Calculated values of the minimum optical phonon frequency, volume per atom, formation energy and Poisson's ratio are given below for 13 crystals of three elements. They were obtained with PBEsol, using GPAW 26.7.0.

| crystal | structure | min. optical phonon at Γ (cm⁻¹) | volume per atom (Å³) | formation energy (eV/atom) | Poisson's ratio |
|---|---|---|---|---|---|
| Ta2Al3Rh | P6_3/mmc | 79 | 15.137 | −0.546 | 0.257 |
| NbMoGe4 | P4/mmm | 127 | 15.366 | −0.323 | 0.188 |
| Al2CS | P3m1 | 144 | 15.394 | −0.443 | 0.246 |
| NaLi5P2 | P3m1 | 113 | 16.082 | −0.613 | 0.202 |
| LiAlSi | half-Heusler | 349 | 17.231 | −0.208 | 0.175 |
| Hf3AlC | Pm-3m | 132 | 17.398 | −0.511 | 0.280 |
| LiAlS2 | P3m1 | 79 | 19.662 | −1.134 | 0.324 |
| YPS4 | I-4 | 83 | 21.991 | −0.940 | 0.265 |
| Ge4TeSe3 | R3m | 54 | 22.988 | −0.199 | 0.225 |
| MnInCl3 | R3m | 22 | 24.515 | −0.909 | 0.306 |
| Zn2TeSe | P-4m2 | 59 | 24.968 | −0.514 | 0.301 |
| In2AsP | R3m | 46 | 26.630 | −0.208 | 0.293 |
| Al2InBi3 | P3m1 | 24 | 33.830 | 0.092 | 0.298 |

The Poisson's ratio and the minimum optical phonon frequency are broadly related in the opposite sense, a higher Poisson's ratio usually going with a lower minimum optical phonon frequency. An exception is provided by Hf3AlC and Ge4TeSe3. The Poisson's ratio is higher for Hf3AlC, at 0.280 compared with 0.225, yet the minimum optical phonon frequency of Hf3AlC is higher, at 132 cm⁻¹ compared with 54 cm⁻¹.